# Calculated mean nearest-neighbour distance and elastic constant C33 of crystals of four elements

Please find below the mean nearest-neighbour distance and elastic constant C33 of 8 crystals of four elements, which I calculated with PBEsol in the unnamed code.

| crystal | mean nearest-neighbour distance (Å) | C33 (GPa) |
|---|---|---|
| ZnCd5Te4Se2 (P3m1) | 2.69 | 78.8 |
| HfTi2MoN4 (P4mm) | 2.09 | 627.2 |
| MgZn3Te2Se2 (P3m1) | 2.53 | 101.1 |
| HfNb2VN4 (P-6m2) | 2.15 | 642.2 |
| LuAlIn2O6 (R3) | 2.00 | 216.3 |
| Cu2AgSbSe4 (I-42m) | 2.43 | 78.0 |
| InSbAsN (P3m1) | 2.34 | 137.3 |
| Hf2TiC2N (P-3m1) | 2.23 | 513.5 |

In the table, ZnCd5Te4Se2 has the largest mean nearest-neighbour distance and LuAlIn2O6 the smallest mean nearest-neighbour distance, with values of 2.69 Å and 2.00 Å respectively. There is a general tendency for the elastic constant C33 to be lower where the mean nearest-neighbour distance is larger. This does not hold for HfNb2VN4 and LuAlIn2O6. The mean nearest-neighbour distance of HfNb2VN4 is larger, at 2.15 Å against 2.00 Å, but its elastic constant C33 is higher, at 642.2 GPa against 216.3 GPa.